Calculated band gap and electron affinity for films with (11-20) faces

For 16 films with (11-20) faces we calculated the band gap and electron affinity with PW91, using SIESTA 5.4.2, and the results are collected in the table below. The geometries used here come from earlier relaxations with PBE.

| crystal | crystal structure | film | band gap (eV) | electron affinity (eV) |
|---|---|---|---|---|
| AlInSbAs(11-20) | R3m | 6.5 Å | 0.274 | 4.57 |
| AlGa2SbP2(11-20) | P3m1 | 6.1 Å | 0.279 | 4.74 |
| SiC3(11-20) | R3m | 5.7 Å | 0.477 | 4.52 |
| AlGaAsN(11-20) | P3m1 | 5.4 Å | 0.511 | 4.54 |
| Si2GeC(11-20) | R3m | 3.6 Å | 0.842 | 4.04 |
| ZnSiN2(11-20) | R3m | 4.6 Å | 1.027 | 4.41 |
| Sc3AlN4(11-20) | R-3m | 6.3 Å | 1.146 | 2.40 |
| Cd5Te2Se2S(11-20) | R3m | 6.7 Å | 1.591 | 3.99 |
| Al3GaInAs5(11-20) | R3m | 4.1 Å | 1.905 | 3.51 |
| Si5Ge(11-20) | P3m1 | 3.9 Å, H-capped | 2.169 | 2.98 |
| SrCaTeS(11-20) | R3m | 8.8 Å | 2.248 | 1.83 |
| Zn5SeS4(11-20) | R3m | 7.8 Å | 2.564 | 3.54 |
| MgZn2SeS2(11-20) | P3m1 | 7.9 Å | 2.710 | 3.32 |
| ZnBeO2(11-20) | P3m1 | 4.5 Å | 2.782 | 3.36 |
| CaHCl(11-20) | P6_3/mmc | 7.7 Å | 3.486 | 1.38 |
| NaHClF(11-20) | R3m | 10.2 Å | 4.932 | 1.87 |

The largest band gap in the table belongs to NaHClF(11-20), at 4.932 eV, while AlInSbAs(11-20) has the smallest, at 0.274 eV. The electron affinity and the band gap broadly move in opposite directions: a larger electron affinity usually comes with a smaller band gap. A counterexample is Zn5SeS4(11-20), whose electron affinity (3.54 eV) is larger than that of Sc3AlN4(11-20) (2.40 eV) but whose band gap (2.564 eV) is larger than the value for Sc3AlN4(11-20) (1.146 eV). The mean band gap is 0.823 eV among the 5 crystals that contain aluminium and 2.257 eV among those that do not.